Crystals that contain aluminium: bulk moduli

Listed below are 11 crystals that contain aluminium together with their bulk moduli, as obtained from calculations with PBEsol+D3(BJ) in the unnamed plane-wave code. The mean atomic mass in the table is not a calculated result but follows directly from the chemical formula.

```
crystal  structure  mean atomic mass (u)  bulk modulus (GPa)
AlB2     AlB2 type                 16.20                 194
TiAl3       I4/mmm                 32.20                 121
Ti4AlN3   P6_3/mmc                 32.56                 227
Al12W         Im-3                 39.05                 106
Al2Cu       I4/mcm                 39.17                 120
NiAl     CsCl type                 42.84                 186
CoAl     CsCl type                 42.96                 207
ZrAl3       I4/mmm                 43.04                 117
BaAl4       I4/mmm                 49.05                  60
RuAl     CsCl type                 64.03                 234
PtAl2     fluorite                 83.01                 148
```

For the crystals considered here, the bulk modulus and the mean atomic mass vary largely independently of each other.